Below you'll find surface energy and mean nearest-neighbour distance for 11 films that contain zirconium. These are calculated values (SevenNet-0, run in SevenNet).

| crystal | crystal structure | film | surface energy (J/m²) | mean nearest-neighbour distance (Å) |
|---|---|---|---|---|
| ZrCoBC(100) | P4/nmm | 10.1 Å | 2.224 | 1.84 |
| ZrTiO4(001) | I4_1/a | 5.2 Å | 0.704 | 1.90 |
| Zr3Ti2N5(100) | C2/m | 3.5 Å | 1.728 | 2.08 |
| Sr2ZrHfO6(100) | I4/m | 11.5 Å | 1.077 | 2.14 |
| Zr2CN(10-10) | R-3m | 3.8 Å | 2.198 | 2.16 |
| BaSrZr2O6(100) | I-42m | 8.7 Å | 1.032 | 2.17 |
| ZrHf2C3(10-10) | P-3m1 | 11.4 Å | 3.606 | 2.25 |
| ZrS(110) | P4/nmm | 10.2 Å | 0.405 | 2.51 |
| ZrNi(001) | Cmcm | 8.0 Å | 1.717 | 2.56 |
| Zr2Fe(101) | I4/mcm | 10.4 Å | 1.689 | 2.65 |
| Zr2SiGe(010) | Pmn2_1 | 7.0 Å | 1.906 | 2.67 |

In this set, knowing the mean nearest-neighbour distance doesn't tell you much about the surface energy. At the top end for mean nearest-neighbour distance is Zr2SiGe(010) with 2.67 Å. At the bottom is ZrCoBC(100) with 1.84 Å.